Sheets that contain antimony: calculated layer spacing, mean nearest-neighbour distance and work function

We used VASP with rev-vdW-DF2 to calculate the layer spacing, mean nearest-neighbour distance and work function of 8 sheets that contain antimony, and the table summarizes what came out.

```
crystal                     form  layer spacing (Å)  mean nearest-neighbour distance (Å)  work function (eV)
FeBiSbTe4               2 layers              13.59                                 2.93                 4.6
CoSb2Te4                2 layers              13.44                                 2.84                 4.2
AlCuSb4Te8              2 layers              13.40                                 2.90                 4.6
GaSb        parallel, Sb over Sb               9.57                                 2.80                 4.5
AlSb                    2 layers               9.56                                 2.82                 4.4
In2SbCl                 2 layers               6.55                                 2.82                 4.8
VSbS4                   3 layers               5.77                                 2.39                 5.9
ZnGeSb2                 3 layers               5.50                                 2.80                 4.6
```

Across the table, the mean nearest-neighbour distance ranges from 2.39 Å for VSbS4 to 2.93 Å for FeBiSbTe4. On the whole, crystals with a larger layer spacing also tend to have a larger mean nearest-neighbour distance, although the trend is not without exceptions. GaSb and In2SbCl go against this tendency: with a layer spacing of 9.57 Å, GaSb exceeds In2SbCl (6.55 Å) in this respect, yet its mean nearest-neighbour distance, 2.80 Å, is smaller than that of In2SbCl, 2.82 Å.